Distance to the site's neighbours, density of states near the Fermi level and change in volume per atom of point defects in crystals that contain germanium

Below are 11 point defects in crystals that contain germanium with their distance to the site's neighbours, density of states near the Fermi level and change in volume per atom. I computed every value in the unnamed plane-wave code at the PBE level.

| crystal | crystal structure | defect | mean distance to neighbours (Å) | DOS within 0.4 eV of the Fermi level (states/eV per atom) | change in volume (%) |
|---|---|---|---|---|---|
| Sc5Ta5Ge6 | Pm | 8.33% Bi | 3.0152 | 0.620 | 2.357 |
| HfTiSi2Ge2 | F222 | 25% Sn | 2.9284 | 0.359 | 5.564 |
| TiNbGe4 | Amm2 | Hf-doped, cell of 30 atoms | 2.8461 | 0.504 | 1.102 |
| Zr4Co7Ge6 | Im-3m | Hf-doped, cell of 34 atoms | 2.8040 | 0.529 | -0.165 |
| WGe2 | Immm | Ta-doped, +0.8% biaxial strain in the (100) plane, cell of 27 atoms | 2.7618 | 0.314 | 0.307 |
| PdPtSiGe | P2_1/m | 25% Cu | 2.7174 | 0.302 | -0.791 |
| Si3Ge4Sn2C | Imm2 | 12.5% Bi | 2.6698 | 0.158 | 4.049 |
| Ni7PdSi4Ge4 | Pm | 12.5% In | 2.6530 | 0.318 | 1.488 |
| NiPd2PtGe4 | Pm | 6.25% As | 2.5651 | 0.344 | 0.418 |
| Si4Ge5Pb | I-4m2 | As-doped, cell of 50 atoms | 2.4901 | 0.150 | 0.221 |
| Si2GeC | P6_3mc | N-doped, cell of 32 atoms | 2.0744 | 0.209 | 0.765 |

On the whole, a larger distance to the site's neighbours goes with a higher density of states near the Fermi level in this table. Compare PdPtSiGe with 25% Cu with NiPd2PtGe4 with 6.25% As. With 2.7174 Å against 2.5651 Å, PdPtSiGe with 25% Cu has a larger distance to the site's neighbours, yet its density of states near the Fermi level of 0.302 states/eV per atom is lower than the 0.344 states/eV per atom of NiPd2PtGe4 with 6.25% As.